Please find below the lattice parameter a, density and band gap of 12 crystals with the cubic perovskite structure, which I calculated with vdW-DF-cx in SIESTA.

\begin{tabular}{lrrr}
\hline
crystal & a (Å) & density (g/cm³) & band gap (eV) \\
\hline
KBaH3 & 4.675 & 2.92 & 1.88 \\
CsSnCl3 & 5.582 & 3.42 & 0.87 \\
CsSnBr3 & 5.840 & 4.10 & 0.52 \\
CsSnI3 & 6.219 & 4.37 & 0.30 \\
BaScO3 & 4.163 & 5.30 & 0.00 \\
BaInH3 & 4.288 & 5.37 & 0.00 \\
BaCuH3 & 3.892 & 5.74 & 0.00 \\
BaTiO3 & 3.985 & 6.12 & 1.77 \\
BaSnO3 & 4.166 & 6.98 & 0.21 \\
LaCuO3 & 3.843 & 7.33 & 0.00 \\
PbGeO3 & 3.886 & 9.27 & 0.00 \\
HfPbO3 & 4.129 & 10.23 & 2.38 \\
\hline
\end{tabular}

At 10.23 g/cm³, the density of HfPbO3 is the highest in the table. That of KBaH3, at 2.92 g/cm³, is the lowest. The density and the lattice parameter a tend to move in opposite directions: crystals with a higher density mostly show a smaller lattice parameter a. An exception can be seen in CsSnI3, whose density (4.37 g/cm³) is higher than that of KBaH3 (2.92 g/cm³), while its lattice parameter a (6.219 Å) is larger than that of KBaH3 (4.675 Å). The mean density is 7.54 g/cm³ for the 6 crystals that contain oxygen, against 4.32 g/cm³ for the rest. In the series CsSnCl3 3.42 g/cm³, CsSnBr3 4.10 g/cm³, CsSnI3 4.37 g/cm³, where only one element changes down a group of the periodic table, the density rises at each step.